# Calculated Grüneisen parameter, heat capacity at 300 K, Poisson's ratio and minimum optical phonon frequency of crystals that contain boron

Each row gives one of 19 crystals that contain boron. The columns hold the Grüneisen parameter, heat capacity at 300 K, Poisson's ratio and minimum optical phonon frequency, as calculated with PET-OMAD-S in UPET.

| crystal | structure | Grüneisen parameter at 300 K | isobaric heat capacity at 300 K (J/(K·mol of atoms)) | Poisson's ratio | min. optical phonon at Γ (cm⁻¹) |
|---|---|---|---|---|---|
| YB2 | P6/mmm | 1.35 | 18 | 0.152 | 349 |
| BNO4 | I-4 | 0.84 | 13 | 0.165 | 294 |
| ReB2 | P6_3/mmc | 1.36 | 16 | 0.188 | 147 |
| CrB | I4_1/amd | 1.44 | 17 | 0.206 | 185 |
| B2SbAs | R3m | 0.79 | 18 | 0.207 | 103 |
| YCo2B2 | I4/mmm | 1.18 | 20 | 0.213 | 161 |
| LaB2C2 | P4/mbm | 0.58 | 15 | 0.230 | 105 |
| CoW2B2 | Immm | 1.70 | 20 | 0.239 | 172 |
| BPSe4 | I-4 | 0.32 | 21 | 0.248 | 69 |
| AlB2SbP2 | P3m1 | 0.76 | 19 | 0.255 | 94 |
| InB3N4 | P-43m | 1.38 | 14 | 0.257 | 280 |
| AlBAs2 | R3m | 0.66 | 21 | 0.257 | 82 |
| AlB2 | P6/mmm | 2.03 | 16 | 0.262 | 291 |
| AlBSbP | P3m1 | 0.78 | 20 | 0.264 | 81 |
| AlGaBP3 | P3m1 | 0.58 | 20 | 0.265 | 80 |
| Al3BAs4 | R3m | 0.59 | 22 | 0.276 | 54 |
| InBSbN | R3m | 1.21 | 20 | 0.304 | 82 |
| NiB | Cmcm | 1.64 | 19 | 0.319 | 210 |
| LaRh3B | Pm-3m | 1.67 | 23 | 0.339 | 111 |

- Of all entries, AlB2 shows the largest Grüneisen parameter (2.03). The smallest Grüneisen parameter belongs to BPSe4 (0.32).
- Where the minimum optical phonon frequency is higher, the Grüneisen parameter is mostly larger too.
- BNO4 has a higher minimum optical phonon frequency than LaRh3B, at 294 cm⁻¹ against 111 cm⁻¹. Yet its Grüneisen parameter is smaller, at 0.84 against 1.67.
- Averaged over the 4 crystals that contain phosphorus, the Grüneisen parameter is 0.61. Averaged over all others, it is 1.23.
- The minimum optical phonon frequency hardly separates BNO4 (294 cm⁻¹) from AlB2 (291 cm⁻¹). The Grüneisen parameter does, with 0.84 against 2.03.